Crystals that contain aluminium and their calculated effective hole mass and band gap

For 13 crystals that contain aluminium, I computed the effective hole mass and band gap with GPAW 26.7.0 at the PBE+D3(BJ) level, and the results are collected in the following table. The geometry of each crystal comes from a prior relaxation with PBE.

```
crystal      structure  hole mass (mₑ)  band gap (eV)
AlAs          wurtzite           0.269           1.71
AlGa5As3P3          Pm           0.164           1.00
Al2SbAs         Pmc2_1           0.222           0.89
AlGa3AsP3           Cm           0.210           1.35
SrAlInS4          Ama2           1.016           2.72
AlInSbP             Cm           0.124           0.42
Lu2AlGaO6           R3           2.400           4.03
AlGa3O6             R3           1.535           3.02
AlCuAsBr    I2_12_12_1           0.739           1.02
LaLuAl2O6        I-42m           1.083           3.91
AlSb          wurtzite           0.197           0.99
Al2AsP             R3m           0.277           1.41
AlGaIn2S6           R3           0.678           0.66
```

Of the crystals in the table, Lu2AlGaO6 has the largest band gap (4.03 eV) and AlInSbP the smallest (0.42 eV). Crystals with a larger effective hole mass mostly have a larger band gap as well. Compared with AlGa3AsP3, AlGaIn2S6 has a larger effective hole mass, 0.678 mₑ against 0.210 mₑ. Its band gap, however, is smaller: 0.66 eV for AlGaIn2S6 and 1.35 eV for AlGa3AsP3. AlCuAsBr and AlAs also depart from the tendency. Although the effective hole mass of AlCuAsBr is larger, at 0.739 mₑ compared with 0.269 mₑ for AlAs, its band gap (1.02 eV) is smaller than that of AlAs (1.71 eV). Crystals that contain oxygen, of which there are 3, average 3.65 eV in band gap, while the others average 1.22 eV.